Young's modulus and transverse speed of sound for a set of crystals that contain rubidium: calculated values

For 6 crystals that contain rubidium, the Young's modulus and transverse speed of sound were calculated with RPBE using SIESTA. The results are collected in the following table.

```json
[
  {"crystal": "CsRbPtCl6", "structure": "F-43m", "Young's modulus (GPa)": 15, "transverse speed of sound (km/s)": 1.3},
  {"crystal": "RbPb2PBr2", "structure": "P-6m2", "Young's modulus (GPa)": 31, "transverse speed of sound (km/s)": 1.5},
  {"crystal": "RbHgF3", "structure": "cubic perovskite", "Young's modulus (GPa)": 45, "transverse speed of sound (km/s)": 1.7},
  {"crystal": "Rb2CdHgF6", "structure": "Fm-3m", "Young's modulus (GPa)": 52, "transverse speed of sound (km/s)": 1.9},
  {"crystal": "RbCdF3", "structure": "cubic perovskite", "Young's modulus (GPa)": 49, "transverse speed of sound (km/s)": 2.0},
  {"crystal": "RbNiF3", "structure": "cubic perovskite", "Young's modulus (GPa)": 99, "transverse speed of sound (km/s)": 2.9}
]
```

No crystal in the table exceeds the transverse speed of sound of RbNiF3, which is 2.9 km/s, and none falls below that of CsRbPtCl6, which is 1.3 km/s. In general, the Young's modulus is higher where the transverse speed of sound is higher, with some exceptions. One departure from the trend concerns RbCdF3 and Rb2CdHgF6. With a transverse speed of sound of 2.0 km/s, RbCdF3 lies above Rb2CdHgF6 at 1.9 km/s, but its Young's modulus, 49 GPa, is lower than that of Rb2CdHgF6, 52 GPa.